Surface energy and work function for films with (010) faces

This table holds surface energy and work function of 6 films with (010) faces. None of it is measured. I calculated everything with PBE in the unnamed code.

| crystal | crystal structure | film | surface energy (J/m²) | work function (eV) |
|---|---|---|---|---|
| Sb4Te3Se3(010) | C2/m | 6.2 Å | 0.383 | 4.9 |
| Fe3Ni2(010) | Fmmm | 7.6 Å | 2.263 | 4.7 |
| Nb2Se3(010) | P2_1/m | 3.4 Å | 0.602 | 4.6 |
| W3MoSi8(010) | Cmmm | 3.9 Å | 2.358 | 4.5 |
| TiTaAl4(010) | Amm2 | 5.9 Å | 1.793 | 4.3 |
| TiNbO4(010) | Cmmm | 10.2 Å | 0.465 | 4.2 |

There is no obvious link between the work function and the surface energy in these data.